The volume per atom and density shown for the following 8 crystals of two elements were obtained by calculation, with PBE as the method and the unnamed code as the code. Mean atomic masses are derived from the formulas and are not outputs of the calculations.

```
crystal  structure  volume per atom (Å³)  density (g/cm³)  mean atomic mass (u)
Pb3S2         R-3m                  27.9            8.149                 137.1
Rb2Ag3      P6/mmm                  51.9            3.165                  98.9
SnO       wurtzite                  22.0            5.095                  67.4
NaY      rock salt                  33.2            2.801                  55.9
RbSi2    CdI2 type                  27.6            2.844                  47.2
AlCo     rock salt                  13.7            5.199                  43.0
Li2Cl3       P-3m1                  19.9            2.005                  24.0
BF             P-1                  12.3            2.020                  14.9
```

Crystals with a higher mean atomic mass tend to have a larger volume per atom as well. For Pb3S2 and Rb2Ag3, the relation is reversed. The mean atomic mass of Pb3S2 is higher (137.1 u against 98.9 u), but its volume per atom is smaller (27.9 Å³ against 51.9 Å³). The volume per atom is largest for Rb2Ag3 and smallest for BF, with values of 51.9 Å³ and 12.3 Å³.